Calculations with PW91, run in SIESTA 5.4.2, supplied the minimum direct gaps of the 12 crystals that contain lithium collected in the table below. The structures themselves were not optimized in this step but had already been relaxed with PBE. One column stands apart: the mean atomic mass is read off the formula, not obtained from the calculations.

```
crystal               minimum direct gap (eV)  mean atomic mass (u)
Li2NbBiO6 (R3)                           1.51                  41.2
LiO (P6_3/mmc)                           1.99                  11.5
Li2SbOF5 (P3_1)                          2.40                  27.4
SrLi4Se2Br2 (P4/mmm)                     2.73                  48.1
Li2NbAsO6 (R3)                           2.77                  27.8
Li2NbSbO6 (R3)                           2.89                  32.5
Li2HfWO6 (R3)                            3.08                  47.2
NaLiNb2O6 (R3)                           3.16                  31.2
LiGaO2 (Pna2_1)                          3.20                  27.2
Li2TaNbO6 (C2/c)                         3.88                  38.4
Li2TaNbO6 (R3)                           4.06                  38.4
LiAlO2 (P4_12_12)                        4.57                  16.5
```

Comparing the minimum direct gap with the mean atomic mass reveals no obvious pattern among these crystals. Of all the crystals listed, LiAlO2 has the largest minimum direct gap, namely 4.57 eV, and Li2NbBiO6 the smallest, namely 1.51 eV. The series Li2NbAsO6 2.77 eV, Li2NbSbO6 2.89 eV, Li2NbBiO6 1.51 eV shows no steady trend in the minimum direct gap as one element is swapped for its heavier group neighbours. Calculations of this kind cannot tell whether all of these crystals can actually be made, and some of them exist only on paper.